For 7 elemental crystals, density and volume per atom were computed at the LDA level using VASP and are summarized in the table.

| crystal | density (g/cm³) | volume per atom (Å³) |
|---|---|---|
| Si (P1) | 2.5 | 18.8 |
| Si (I4_1/amd) | 3.2 | 14.8 |
| Cr (fcc) | 7.7 | 11.2 |
| Ni (Fddd) | 9.6 | 10.1 |
| Pd (fcc) | 12.5 | 14.2 |
| Tl (P6_3/mmc) | 12.5 | 27.2 |
| Pt (I4_1/amd) | 20.0 | 16.2 |

The density ranges from 2.5 g/cm³ for Si (P1) to 20.0 g/cm³ for Pt. The data give no consistent trend linking volume per atom to density. The relation used is density = 1.6605 × mean atomic mass / volume per atom, with mass in u, volume in Å³ and density in g/cm³.